### Point defects in crystals that contain platinum, calculated change in volume per atom, distance to the site's neighbours and density of states near the Fermi level

Unnamed-code calculations with HSE06 gave the change in volume per atom, distance to the site's neighbours and density of states near the Fermi level of the 18 point defects in crystals that contain platinum tabulated below.

| crystal | crystal structure | defect | change in volume (%) | mean distance to neighbours (Å) | DOS within 0.4 eV of the Fermi level (states/eV per atom) |
|---|---|---|---|---|---|
| Pt5Rh | P4/mmm | Pd-doped, cell of 54 atoms | -0.06 | 2.7455 | 1.09 |
| V3Pt | Pm-3n | 8.33% Hf | 3.88 | 2.8535 | 0.68 |
| La8Pt5Ir | I-4 | 6.25% Hf | -0.69 | 2.7703 | 0.63 |
| AgPt3 | Cu3Au type | 3.7% Ga | -0.07 | 2.7760 | 0.57 |
| MnPt3 | Cu3Au type | 25% Co | -0.51 | 2.7564 | 0.56 |
| VPt3 | I4/mmm | Au-doped, cell of 32 atoms | 0.25 | 2.7934 | 0.53 |
| LaGa2PtIr | Cmme | Sn-doped, cell of 30 atoms | 1.29 | 2.6083 | 0.43 |
| ScInPdPt | F-43m | Tl-doped, cell of 32 atoms | 0.33 | 2.8837 | 0.38 |
| AlPt3 | P4/mbm | Cu-doped, cell of 32 atoms | -0.56 | 2.7821 | 0.37 |
| In2Pt | antifluorite | 6.25% Ga | -1.19 | 2.6864 | 0.37 |
| Al2Pt | antifluorite | Zn-doped, cell of 24 atoms | 0.37 | 2.6127 | 0.32 |
| AgPtBi2 | P-3m1 | Sb-doped, cell of 36 atoms | -0.46 | 2.8457 | 0.31 |
| PtTe2 | CdI2 type | S-doped, cell of 27 atoms | -0.07 | 2.4767 | 0.29 |
| PtSn2 | fluorite | Al-doped, cell of 24 atoms | -1.95 | 2.6971 | 0.28 |
| TiPt3 | P6_3/mmc | 2.78% Au | 0.33 | 2.7952 | 0.27 |
| Pt2Si3 | P6_3/mmc | Ga-doped, cell of 40 atoms | 0.36 | 2.6740 | 0.23 |
| PtSi | Pnma | 12.5% Pb | 5.81 | 2.8079 | 0.20 |
| AlPt | P2_13 | 12.5% Mn | 1.87 | 2.7383 | 0.17 |

The largest distance to the site's neighbours belongs to Tl-doped ScInPdPt (2.8837 Å), the smallest distance to the site's neighbours to S-doped PtTe2 (2.4767 Å). The distance to the site's neighbours shows no clear dependence on the density of states near the Fermi level in these data.